The table lists the formation energy, effective electron mass and minimum direct gap of 10 crystals of four elements, calculated with r2SCAN in VASP 6.6.1.

```json
[
  {"crystal": "Ba2Zr3SnO9", "structure": "P4/mmm", "formation energy (eV/atom)": -3.273, "electron mass (mₑ)": 0.95, "minimum direct gap (eV)": 3.556},
  {"crystal": "GaSnBO4", "structure": "Pnma", "formation energy (eV/atom)": -2.119, "electron mass (mₑ)": 0.79, "minimum direct gap (eV)": 3.479},
  {"crystal": "Y2VPO8", "structure": "I-4m2", "formation energy (eV/atom)": -3.329, "electron mass (mₑ)": 1.87, "minimum direct gap (eV)": 3.372},
  {"crystal": "Y2HfTiO7", "structure": "Cm", "formation energy (eV/atom)": -3.722, "electron mass (mₑ)": 2.44, "minimum direct gap (eV)": 3.205},
  {"crystal": "NaTi2BiO6", "structure": "R3", "formation energy (eV/atom)": -2.685, "electron mass (mₑ)": 1.46, "minimum direct gap (eV)": 3.126},
  {"crystal": "ZrHf2SiO8", "structure": "R3m", "formation energy (eV/atom)": -3.257, "electron mass (mₑ)": 1.32, "minimum direct gap (eV)": 2.909},
  {"crystal": "Sc4AlBN6", "structure": "P3m1", "formation energy (eV/atom)": -1.454, "electron mass (mₑ)": 0.35, "minimum direct gap (eV)": 2.624},
  {"crystal": "Ti2SnPb3O9", "structure": "Pmm2", "formation energy (eV/atom)": -2.252, "electron mass (mₑ)": 0.65, "minimum direct gap (eV)": 2.525},
  {"crystal": "SiGeSn2O8", "structure": "Imm2", "formation energy (eV/atom)": -2.048, "electron mass (mₑ)": 0.27, "minimum direct gap (eV)": 2.498},
  {"crystal": "Al2B3P2N3", "structure": "Cm", "formation energy (eV/atom)": -0.679, "electron mass (mₑ)": 0.45, "minimum direct gap (eV)": 1.869}
]
```

Among the crystals listed, Y2HfTiO7 has the largest effective electron mass (2.44 mₑ) and SiGeSn2O8 the smallest (0.27 mₑ). Formation energy and effective electron mass broadly run against each other in this set, with a higher formation energy usually matched by a smaller effective electron mass.

The tendency does not hold for NaTi2BiO6 compared with Ba2Zr3SnO9. Although the formation energy of NaTi2BiO6 is higher, −2.685 eV/atom as opposed to −3.273 eV/atom, its effective electron mass of 1.46 mₑ is larger than the 0.95 mₑ of Ba2Zr3SnO9. Ba2Zr3SnO9 and Y2VPO8 have nearly the same formation energy (−3.273 eV/atom and −3.329 eV/atom) but clearly different values of effective electron mass (0.95 mₑ and 1.87 mₑ).